VASP 6.6.1 was used to calculate the densities of states near the Fermi level of 11 crystals that contain indium with r2SCAN, and the results were entered in the table. The crystal structures had been relaxed beforehand with PBE. Unlike the other columns, the mean atomic mass was derived from the formula rather than calculated.

| crystal | mean atomic mass (u) | DOS within 0.2 eV of the Fermi level (states/eV per atom) |
|---|---|---|
| InPb2N (Cmcm) | 135.81 | 0.38 |
| InPt6Bi (P4/mmm) | 186.78 | 0.39 |
| InAuTeSe (R3m) | 129.59 | 0.20 |
| In2TeN (R-3m) | 92.81 | 0.36 |
| Ti4AlInO2 (P-6m2) | 45.66 | 0.62 |
| GaInAsN (R3m) | 68.37 | 0.09 |
| InSb (Pmmn) | 118.29 | 0.59 |
| In2Ag (I4/mcm) | 112.50 | 0.40 |
| LuInCu2 (Heusler) | 104.22 | 0.32 |
| ZrHfIn2Si2 (P-3m1) | 92.59 | 0.67 |
| ScGaInAs3 (I4mm) | 75.71 | 0.37 |

The density of states near the Fermi level ranged from 0.09 states/eV per atom for GaInAsN to 0.67 states/eV per atom for ZrHfIn2Si2. The mean atomic mass and the density of states near the Fermi level showed no evident connection among these crystals. In2TeN and ZrHfIn2Si2 had nearly the same mean atomic mass, 92.81 u and 92.59 u, but clearly different values of density of states near the Fermi level, 0.36 states/eV per atom and 0.67 states/eV per atom.